**Calculated maximum shift of a host atom, outward shift of the neighbours and defect formation energy for carbon vacancies**

The values in this table are maximum shift of a host atom, outward shift of the neighbours and defect formation energy for 7 carbon vacancies, calculated in Quantum ESPRESSO at the PBEsol level.

| crystal | crystal structure | defect | max. shift of a host atom (Å) | mean outward shift of neighbours (Å) | defect formation energy (eV) |
|---|---|---|---|---|---|
| Ga2CO | P3m1 | C vacancy, cell of 35 atoms | 0.407 | 0.09 | −0.5 |
| La3InC | Pm-3m | C vacancy, cell of 39 atoms | 0.119 | 0.12 | −0.1 |
| Ti3WC4 | R-3m | C vacancy (next to 3 Ti and 3 W), cell of 31 atoms | 0.062 | 0.06 | 0.1 |
| TaSiC2 | P3m1 | C vacancy (site 2 of 6), cell of 35 atoms | 0.248 | −0.20 | 0.7 |
| Si2CSO | Cc | C vacancy, cell of 29 atoms | 0.613 | −0.14 | 1.6 |
| Zr3CN | R32 | C vacancy, cell of 29 atoms | 0.094 | 0.05 | 1.6 |
| ScNbInC | P-6m2 | C vacancy, cell of 31 atoms | 0.063 | 0.05 | 2.9 |

The outward shift of the neighbours is largest for the C vacancy in La3InC, with 0.12 Å, and smallest for the C vacancy in TaSiC2, with −0.20 Å. On the whole, the defect formation energy goes down as the outward shift of the neighbours goes up: where the outward shift of the neighbours is larger, the defect formation energy is usually lower. An example that does not fit is the C vacancy in ScNbInC against the C vacancy in TaSiC2: 0.05 Å against −0.20 Å in outward shift of the neighbours, but 2.9 eV against 0.7 eV in defect formation energy, so the defect formation energy of the C vacancy in ScNbInC is higher. Atoms are exchanged with the pure elements in these defect energies, and all defects are neutral.